**Calculated density and mean nearest-neighbour distance of crystals that contain tungsten**

The table lists density and mean nearest-neighbour distance for 8 crystals that contain tungsten, calculated with WC in Quantum ESPRESSO 7.5. Unlike the other values, the mean atomic mass follows directly from the formula.

\begin{tabular}{lrrr}
\hline
crystal & mean atomic mass (u) & density (g/cm³) & mean nearest-neighbour distance (Å) \\
\hline
TaW (CsCl type) & 182.39 & 18.213 & 2.785 \\
WO (Pm-3m) & 99.92 & 14.261 & 2.059 \\
WMoC2 (P-6m2) & 75.95 & 12.244 & 2.190 \\
ZrWN (P3m1) & 96.36 & 11.590 & 2.160 \\
AlFe2W (Heusler) & 80.63 & 10.971 & 2.512 \\
ZrWSi (P3m1) & 101.05 & 9.394 & 2.547 \\
WO3 (ReO3 type) & 57.96 & 6.991 & 1.902 \\
WO3 (P6/mmm) & 57.96 & 6.403 & 1.904 \\
\hline
\end{tabular}

Crystals with a higher mean atomic mass tend to have a higher density as well. Exceptions exist, among them ZrWSi and WMoC2. The mean atomic mass of ZrWSi is higher (101.05 u versus 75.95 u), while its density is lower (9.394 g/cm³ versus 12.244 g/cm³).

The volume per atom explains why ZrWSi is less dense than WMoC2 despite its heavier atoms. It reaches 17.9 Å³ for ZrWSi and only 10.3 Å³ for WMoC2. Density is mean atomic mass divided by this volume, so the volume difference decides the result. Crystals that contain oxygen (3 in the table) average 9.218 g/cm³ in density, against 12.482 g/cm³ for the others. The mean atomic mass hardly separates WO (99.92 u) from ZrWSi (101.05 u), yet the density does: 14.261 g/cm³ for the first, 9.394 g/cm³ for the second. The density is highest for TaW, at 18.213 g/cm³, and lowest for WO3 (P6/mmm), at 6.403 g/cm³.